Listed here are 15 crystals that contain scandium together with their formation energy and volume per atom, each obtained from a rev-vdW-DF2 calculation in VASP.

```
crystal             formation energy (eV/atom)  volume per atom (Å³)
ScGe2SbO5 (P3m1)                        -1.698                  14.8
ScGe2BiO5 (P3m1)                        -1.687                  14.5
Sc2TeSe2 (R-3m)                         -1.511                  26.2
Sc4Te3Se3 (C2/m)                        -1.417                  27.1
ScB2N3 (Amm2)                           -0.990                   9.4
ScGaGe2S5 (P3m1)                        -0.885                  19.9
ScGe2BiS5 (P3m1)                        -0.833                  21.9
Sc2BiSbTe6 (Pm)                         -0.693                  31.5
ScGe2BiSe5 (P3m1)                       -0.643                  25.1
Sc2GaAg (P4/mmm)                        -0.479                  19.2
ScInGe2Te5 (P-3m1)                      -0.436                  29.1
ScGe2BiTe5 (P3m1)                       -0.434                  29.7
ScGe2SbTe5 (R3m)                        -0.389                  30.0
ScGe3BiTe6 (R3m)                        -0.352                  29.6
Sc2GeTe4 (R-3m)                         -0.288                  30.0
```

The formation energy is highest for Sc2GeTe4 and lowest for ScGe2SbO5, with values of -0.288 eV/atom and -1.698 eV/atom. Taken as a whole, the table shows a tendency for the formation energy to be higher in crystals whose volume per atom is larger.

Sc4Te3Se3 goes against this trend. Its volume per atom is larger than that of Sc2GaAg, 27.1 Å³ against 19.2 Å³. Yet its formation energy is lower, -1.417 eV/atom against -0.479 eV/atom. Moving one element down its group gives the series ScGe2BiO5 -1.687 eV/atom, ScGe2BiS5 -0.833 eV/atom, ScGe2BiSe5 -0.643 eV/atom, ScGe2BiTe5 -0.434 eV/atom, and along it the formation energy grows with each step.